Results for crystals of space group I4/mmm: maximum zone-centre phonon frequency without LO shift, formation energy, minimum optical phonon frequency and volume per atom

For 16 crystals of space group I4/mmm, I calculated the maximum zone-centre phonon frequency without LO shift, formation energy, minimum optical phonon frequency and volume per atom with SevenNet-0, using SevenNet. The values are collected below.

```
crystal,"max. phonon at Γ, no LO shift (cm⁻¹)",formation energy (eV/atom),min. optical phonon at Γ (cm⁻¹),volume per atom (Å³)
Ta2NbC3,596.7,-0.6072,69,11.32
Hf2TiC2O,594.5,-1.4958,110,11.59
ScNi2Si2,479.9,-0.8240,127,13.93
ZrCo2Si2,452.3,-0.8279,133,13.59
Gd2CuS4,438.2,-1.3644,-108,20.68
Ce2AsO2,417.7,-2.7160,57,18.84
Bi2SeO2,395.7,-1.0210,22,19.08
Ba4PbO5,367.2,-2.2544,-206,21.34
FeCo4,313.2,0.0184,107,10.80
Al6CuPt2,294.1,-0.6999,63,17.01
TiAl3,286.6,-0.3989,140,15.96
SmFe2Pb2,244.1,0.1178,-51,20.66
Cs2Sr2BrCl5,241.8,-2.3328,-47,38.51
BaCrSb2,194.7,-0.4641,-27,30.06
Ta2Mo3,173.1,-0.2472,76,16.78
Pt2Ru3,172.2,0.0798,28,14.86
```

The volume per atom ranges from 10.80 Å³ for FeCo4 to 38.51 Å³ for Cs2Sr2BrCl5. There is a general tendency for the minimum optical phonon frequency to be lower in crystals whose volume per atom is larger, with some departures. An exception is TiAl3: its volume per atom (15.96 Å³) is larger than that of Ta2NbC3 (11.32 Å³), yet its minimum optical phonon frequency (140 cm⁻¹) is higher than that of Ta2NbC3 (69 cm⁻¹).

As is conventional, the table reports imaginary frequencies with a negative sign. A structure showing one or more of them is not stable in the form considered.